# Crystals that contain bromine: volume per atom, static permittivity and electronic permittivity

I ran PBE calculations in the unnamed plane-wave code for 11 crystals that contain bromine. The table gives their volume per atom, static permittivity and electronic permittivity.

```
crystal	volume per atom (Å³)	static relative permittivity	electronic relative permittivity
Cs2BrF (R-3m)	38.1	9.9	2.493
Ca2BrCl3 (P-6m2)	35.9	8.0	2.535
Ag4BrCl3 (Pm-3m)	22.8	17.6	5.207
CsRb3K2Br6 (Cmmm)	36.7	11.1	2.836
Cs2RbBr3 (I4/mmm)	48.2	6.4	2.490
Cs2BrCl (R-3m)	47.3	6.4	2.440
Ag2BrCl (P4/mmm)	23.6	20.4	5.439
Mg2BrCl3 (P-6m2)	27.6	8.1	2.804
Ag4Br3Cl (Pm-3m)	24.2	21.3	5.679
LiBr (rock salt)	20.9	17.6	3.414
Li3AgBrCl3 (I4mm)	20.4	13.5	3.354
```

For volume per atom, Cs2RbBr3 is at the top with 48.2 Å³. Li3AgBrCl3 is at the bottom with 20.4 Å³. Crystals with a larger volume per atom mostly have a lower electronic permittivity. It is a tendency, not a strict rule.

Ag4Br3Cl is one case that doesn't fit. Its volume per atom of 24.2 Å³ is larger than the 20.4 Å³ of Li3AgBrCl3. Its electronic permittivity of 5.679 is higher than the 3.354 of Li3AgBrCl3. Split the table by whether the crystals contain caesium. The 4 that do average 42.6 Å³ in volume per atom, the others 25.1 Å³.